**Results for density and mean nearest-neighbour distance of crystals that contain niobium**

In the table that follows, 9 crystals that contain niobium are listed together with their density and mean nearest-neighbour distance, as calculated with PET-OMat-S in UPET.

| crystal | structure | density (g/cm³) | mean nearest-neighbour distance (Å) |
|---|---|---|---|
| Nb2Co7 | C2/m | 9.2 | 2.40 |
| Nb2PN | P6_3/mmc | 7.0 | 2.31 |
| Ti2TaNbCo12 | I4/mmm | 9.5 | 2.53 |
| NbVCrN3 | P-6 | 6.5 | 1.94 |
| NbRuN2 | P-6m2 | 8.6 | 2.20 |
| TaNb2C3 | Amm2 | 9.5 | 2.27 |
| TaNb2N3 | P2/m | 10.3 | 2.18 |
| Ti2NbGe6 | C222 | 7.1 | 2.67 |
| Hf3NbN4 | Pm-3m | 12.4 | 2.26 |

Of all entries, the density of Hf3NbN4 is the highest, with 12.4 g/cm³. The density of NbVCrN3 is the lowest, with 6.5 g/cm³. For these crystals, knowledge of the mean nearest-neighbour distance gives no clear indication of the density. Although TaNb2C3 and Hf3NbN4 hardly differ in the mean nearest-neighbour distance, at 2.27 Å and 2.26 Å, a clear difference is seen in the density, at 9.5 g/cm³ and 12.4 g/cm³.